For 10 crystals of four elements we have calculated the volume per atom and density with PET-OMat-S, and the runs were done in UPET 0.3.1. The results are tabulated below. No calculation was needed for the mean atomic mass, which is fixed by the formula.

```
crystal     structure  volume per atom (Å³)  density (g/cm³)  mean atomic mass (u)
ScTaPb2S6       Fm-3m                  23.6             5.87                    83
Ga3InAs2N2       P3m1                  18.3             5.68                    63
FeCoRuGe         R-3m                  12.7             9.40                    72
CaHfAl2O6        Imm2                  10.2             6.00                    37
BaFe2AsP         I4mm                  19.2             6.14                    71
NaLaSn2S6      P4/mmm                  25.3             3.89                    59
Ba4NbSbS8        C2/m                  28.4             4.26                    73
Pb8Te3Se4S       P3m1                  39.3             6.30                   149
SiGe4PbN8        C2/m                  10.9             6.96                    46
MnCrAlSb         P2_1                  15.7             6.76                    64
```

The largest volume per atom in the table belongs to Pb8Te3Se4S (39.3 Å³), and the smallest to CaHfAl2O6 (10.2 Å³). There is a general tendency in the table for a higher mean atomic mass to go with a larger volume per atom, although it does not hold for every pair.

FeCoRuGe goes against this: its mean atomic mass is higher than that of NaLaSn2S6 (72 u against 59 u), yet its volume per atom is smaller (12.7 Å³ against 25.3 Å³). Although the mean atomic mass of FeCoRuGe (72 u) is close to that of Ba4NbSbS8 (73 u), the volume per atom is quite different, 12.7 Å³ for FeCoRuGe and 28.4 Å³ for Ba4NbSbS8. Whether every crystal here can actually be made is not something these calculations tell us. Some are known only on paper.